## Crystals that contain oxygen, calculated mean nearest-neighbour distance and density of states near the Fermi level

For 15 crystals that contain oxygen, the mean nearest-neighbour distance and density of states near the Fermi level below were calculated with TPSS using VASP. The formula, not the calculation, gives the mean atomic mass.

```
crystal           structure  mean atomic mass (u)  mean nearest-neighbour distance (Å)  DOS within 0.2 eV of the Fermi level (states/eV per atom)
VO2                P4_2/mnm                  27.6                               1.9164                                                        0.9
CuO                wurtzite                  39.8                               1.9217                                                        1.2
MoO2               P4_2/mnm                  42.6                               1.9706                                                        0.3
Cu2O3                 Pn-3m                  35.0                               2.0241                                                        0.9
YTiO3      cubic perovskite                  37.0                               2.0978                                                        0.4
La2TiRuO6            P4/mmm                  52.3                               2.1084                                                        0.3
Sr2TiRuO6            P4/mmm                  42.0                               2.1132                                                        0.4
K2WSnO6              P4/mmm                  47.7                               2.1238                                                        0.1
TaRuPb2O6            P4/mmm                  79.2                               2.1296                                                        0.2
K2ZrWO6              P4/mmm                  44.9                               2.1462                                                        0.1
ZrO                   P-62m                  53.6                               2.1914                                                        0.0
BaTaPO2              P4/mmm                  76.3                               2.3428                                                        0.2
YO                rock salt                  52.5                               2.3993                                                        0.4
Sr3GaO                Pm-3m                  69.7                               2.7845                                                        1.0
Ba3GaO                Pm-3m                  99.5                               2.9337                                                        1.0
```

The largest mean nearest-neighbour distance belongs to Ba3GaO (2.9337 Å), the smallest mean nearest-neighbour distance to VO2 (1.9164 Å). The mean nearest-neighbour distance mostly follows the mean atomic mass, being larger in crystals whose mean atomic mass is higher. TaRuPb2O6 and YO run against the tendency. TaRuPb2O6 has the higher mean atomic mass, 79.2 u against 52.5 u, yet the smaller mean nearest-neighbour distance, 2.1296 Å against 2.3993 Å.